The table covers 10 point defects in crystals that contain indium. Their maximum gap near the Fermi level and defect formation energy were not measured but calculated, using PBEsol as implemented in Quantum ESPRESSO 7.5.

| crystal | crystal structure | defect | max. gap near the Fermi level (eV) | defect formation energy (eV) |
|---|---|---|---|---|
| ScInN2 | R-3m | Sc vacancy, cell of 27 atoms | 2.244 | 9.06 |
| Mg2AlIn3O8 | R-3m | In-on-Mg antisite, cell of 28 atoms | 1.552 | 3.43 |
| Sc2AlIn2N5 | Imm2 | Sc vacancy (site 2 of 2), cell of 29 atoms | 1.474 | 9.05 |
| Y2Sc2InN5 | Cm | In-on-Sc antisite (site 2 of 2), cell of 30 atoms | 1.177 | 4.36 |
| AlGaIn2P4 | I-4 | In vacancy (site 1 of 2), cell of 31 atoms | 1.075 | 4.19 |
| GaInO3 | P6_3/mmc | Ga interstitial, cell of 31 atoms | 0.911 | 4.09 |
| In2CdO4 | spinel | In-on-Cd antisite, cell of 28 atoms | 0.701 | -0.48 |
| YSc3InN5 | Cm | Li interstitial, cell of 31 atoms | 0.679 | 1.99 |
| GaInN2 | R3m | Ga-on-In antisite, cell of 28 atoms | 0.318 | -1.41 |
| Ga2In2AsP3 | Pmm2 | In vacancy (next to 2 As and 2 P), cell of 31 atoms | 0.297 | 3.23 |

At the two ends of the range of defect formation energy stood the Sc vacancy in ScInN2 with 9.06 eV and the Ga-on-In antisite in GaInN2 with -1.41 eV. In most pairs of crystals, the one with the higher defect formation energy also had the larger maximum gap near the Fermi level. An example that did not follow was the In-on-Sc antisite in Y2Sc2InN5 against the In-on-Mg antisite in Mg2AlIn3O8. The defect formation energy was 4.36 eV for the In-on-Sc antisite in Y2Sc2InN5 and 3.43 eV for the In-on-Mg antisite in Mg2AlIn3O8, yet the maximum gap near the Fermi level of the In-on-Sc antisite in Y2Sc2InN5 (1.177 eV) was smaller than that of the In-on-Mg antisite in Mg2AlIn3O8 (1.552 eV). Of the crystals in the table, 4 contain scandium. Their mean defect formation energy was 6.12 eV, against 2.18 eV for the others.